For 10 crystals that contain molybdenum, the table reports the density, formation energy and volume per atom. These are calculated values: VASP was used with PBEsol throughout. Unlike the other columns, the mean atomic mass was not calculated but taken from the formula of each crystal.

```
crystal   structure  density (g/cm³)  formation energy (eV/atom)  mean atomic mass (u)  volume per atom (Å³)
PtMoTe4       P-3m1             8.99                     -0.1689                133.57                  24.7
ReMo3         Pm-3n            12.86                      0.0063                118.52                  15.3
NiPtMo2        Pmm2            13.29                     -0.1856                111.42                  13.9
Co3Ru2Mo       P3m1            10.73                      0.1710                 79.15                  12.2
WMoSi4       P4/nmm             8.14                     -0.5273                 65.36                  13.3
WMoSi4           P2             8.17                     -0.4803                 65.36                  13.3
ZrMoCS         P3m1             6.95                     -0.8687                 57.81                  13.8
WMoO6          P4/n             5.79                     -2.1030                 46.97                  13.5
VMoN2         P-3m1             7.95                     -0.9865                 43.73                   9.1
Ti5MoN6        C2/m             6.18                     -1.7005                 34.94                   9.4
```

The highest formation energy in the table belongs to Co3Ru2Mo, at 0.1710 eV/atom. The lowest belongs to WMoO6, at -2.1030 eV/atom. As a general tendency, the density is higher where the formation energy is higher. Not every pair follows the trend. Co3Ru2Mo, whose formation energy is higher than that of NiPtMo2 (0.1710 eV/atom versus -0.1856 eV/atom), has a density of 10.73 g/cm³, which is lower than the 13.29 g/cm³ found for NiPtMo2.